With VASP, the defect formation energy, outward shift of the neighbours and maximum shift of a host atom were computed at the r2SCAN level for 9 silicon vacancies, which are collected in the following table.

```
crystal   crystal structure                                                           defect  defect formation energy (eV)  mean outward shift of neighbours (Å)  max. shift of a host atom (Å)
YAlSi                  Cmcm                                     Si vacancy, cell of 35 atoms                          1.56                                   0.0                            0.1
Si3C                  P-4m2                      Si vacancy (next to 4 Si), cell of 31 atoms                         -0.34                                  -0.2                            0.4
Si3Sn                  Cmcm             Si vacancy (next to 2 Si and 2 Sn), cell of 31 atoms                          2.41                                  -0.2                            0.4
BeSiN2                I-42d                                     Si vacancy, cell of 31 atoms                          9.67                                   0.6                            0.7
LaNi2Si                R-3m                                     Si vacancy, cell of 31 atoms                          3.64                                   0.0                            0.0
Si5SnC6                P3m1                       Si vacancy (site 2 of 5), cell of 47 atoms                          6.99                                   0.2                            0.3
W2MoSi6                C222        Si vacancy (next to 3 Mo, 5 Si and 2 W), cell of 35 atoms                          1.04                                  -0.1                            0.2
ZrTiWSi6                 P2  Si vacancy (next to 9 Si, 1 Ti, 1 W and 3 Zr), cell of 35 atoms                          2.23                                   0.0                            0.1
Si3Ge                    Pm                       Si vacancy (site 9 of 9), cell of 23 atoms                          3.27                                  -0.1                            0.3
```

In general, a higher defect formation energy goes with a larger outward shift of the neighbours in this table, although the relation does not hold for every pair. Against this tendency, the outward shift of the neighbours of the Si vacancy in Si3Ge (-0.1 Å) is smaller than that of the Si vacancy in YAlSi (0.0 Å), even though the defect formation energy of the Si vacancy in Si3Ge (3.27 eV) is higher than that of the Si vacancy in YAlSi (1.56 eV). The defect formation energy ranges from -0.34 eV for the Si vacancy in Si3C to 9.67 eV for the Si vacancy in BeSiN2.

Defects are modelled as neutral. The atoms added or removed are exchanged with the pure elements in the energies given.